This brief covers 6 nickel-doped crystals that contain sulfur. Their distance to the site's neighbours, substitution energy and change in volume per atom were calculated with r2SCAN, run in the unnamed code.

\begin{tabular}{lrrrrr}
\hline
crystal & crystal structure & defect & mean distance to neighbours (Å) & substitution energy (eV) & change in volume (\%) \\
\hline
SnS & Pnma & Ni-doped, cell of 32 atoms & 2.2179 & 1.033 & -0.7 \\
CuAsS & Pnma & Ni-doped, cell of 24 atoms & 2.2100 & 0.167 & -1.1 \\
Cu2ZnSnS4 & I-4 & Ni-doped, cell of 32 atoms & 2.2528 & 1.213 & -1.0 \\
PbS & rock salt & Ni-doped, cell of 32 atoms & 2.9282 & 1.505 & -0.6 \\
V5S4 & I4/m & Ni-doped, cell of 27 atoms & 2.4666 & 1.264 & 0.1 \\
Cu3AsS4 & Pmn2\_1 & Ni-doped, cell of 32 atoms & 2.1852 & 0.358 & -0.5 \\
\hline
\end{tabular}

Values of substitution energy range from 0.167 eV for Ni-doped CuAsS to 1.505 eV for Ni-doped PbS. Where the distance to the site's neighbours is larger, the substitution energy is mostly higher too. For Ni-doped CuAsS and Ni-doped Cu3AsS4 the order is different: Ni-doped CuAsS has the larger distance to the site's neighbours (2.2100 Å versus 2.1852 Å), while its substitution energy (0.167 eV) is lower than that of Ni-doped Cu3AsS4 (0.358 eV). The mean substitution energy is 0.579 eV over the 3 crystals that contain copper and 1.267 eV over the remainder. The pure elements serve as the reservoir for exchanged atoms, and all defects are neutral.